Tblite was used to compute the density and volume per atom of 7 crystals of space group R3m with GFN1-xTB. The table collects the results. Unlike the other values, the mean atomic mass is fixed by the formula alone.

```
crystal     density (g/cm³)  mean atomic mass (u)  volume per atom (Å³)
Al5SbAs2P2             3.51                 46.85                 22.14
Si2GeSn2               4.57                 73.24                 26.62
Ga5SbAs2P2             4.67                 68.22                 24.28
In5SbAs2P2             5.28                 90.77                 28.54
Ga4InAs4N              5.45                 70.74                 21.56
In7SbAs5P              5.50                 95.08                 28.71
Ga2In5As6N             5.77                 84.08                 24.18
```

The volume per atom ranges from 21.56 Å³ for Ga4InAs4N up to 28.71 Å³ for In7SbAs5P. The mean atomic mass and the volume per atom tend to rise together. Where the mean atomic mass is higher, the volume per atom is usually larger too. Ga4InAs4N and Al5SbAs2P2 go against the trend. The mean atomic mass is 70.74 u for Ga4InAs4N and 46.85 u for Al5SbAs2P2. But the volume per atom is 21.56 Å³ for Ga4InAs4N and 22.14 Å³ for Al5SbAs2P2, so it is smaller for Ga4InAs4N.